The table lists the Poisson's ratio and c-axis Drude plasma energy of 8 crystals of space group R-3m, which we calculate with PBEsol in the unnamed plane-wave code.

| crystal | Poisson's ratio | c-axis Drude plasma energy (eV) |
|---|---|---|
| Sc2PSe | 0.2278 | 3.673 |
| Sc2AsO | 0.2689 | 3.713 |
| Sc2SeS | 0.2811 | 2.781 |
| Ta2Mo3 | 0.3189 | 5.988 |
| AlCu | 0.3326 | 7.428 |
| TiTaGe2 | 0.3332 | 3.942 |
| AlGaAu | 0.3694 | 7.744 |
| AlAg | 0.3818 | 7.139 |

- Sorting the rows by Poisson's ratio shows that the c-axis Drude plasma energy mostly grows along with it, so a higher Poisson's ratio tends to mean a higher c-axis Drude plasma energy.
- The tendency does not hold for Sc2SeS and Sc2PSe. Although Sc2SeS has the higher Poisson's ratio of the two, 0.2811 against 0.2278, its c-axis Drude plasma energy of 2.781 eV is lower than the 3.673 eV of Sc2PSe.
- AlCu and TiTaGe2 have nearly the same Poisson's ratio (0.3326 and 0.3332), but clearly different values of c-axis Drude plasma energy: 7.428 eV and 3.942 eV.
- The Poisson's ratio ranges from 0.2278 for Sc2PSe to 0.3818 for AlAg.
- Averaged over the 3 crystals that contain scandium, the Poisson's ratio is 0.2593, against 0.3472 for the remaining crystals.